This table contains calculated density and mean nearest-neighbour distance for 15 crystals of four elements. Method: PBEsol. Code: VASP.

```
crystal      structure  density (g/cm³)  mean nearest-neighbour distance (Å)
TiRuSb2O6         C2/m             6.55                               1.9923
Zr2HfCrF12        R-3m             3.72                               2.0200
AlGa3P2N2         Cmm2             4.45                               2.0698
Sr3NbGaO7         I4mm             5.54                               2.0857
Sr2TiSnO6         Pmm2             5.73                               2.0950
La2TiVO6         Fm-3m             6.72                               2.0984
LuScGaN3          I4mm             8.04                               2.1448
Ca2ScBiO6       P4/mmm             5.22                               2.1594
Be3HgSe2S2         R3m             5.20                               2.1857
YCoNi3B           C222             7.79                               2.2153
Li2BeSnS4          I-4             2.89                               2.2217
AlInAsP           P3m1             4.26                               2.4358
Ba2HfTiS6        Fm-3m             5.03                               2.6023
Zr3HfSi6Ge2         C2             6.44                               2.6548
SnBiSbSe4          R3m             7.01                               2.8373
```

The mean nearest-neighbour distance does not follow the density in any consistent way here.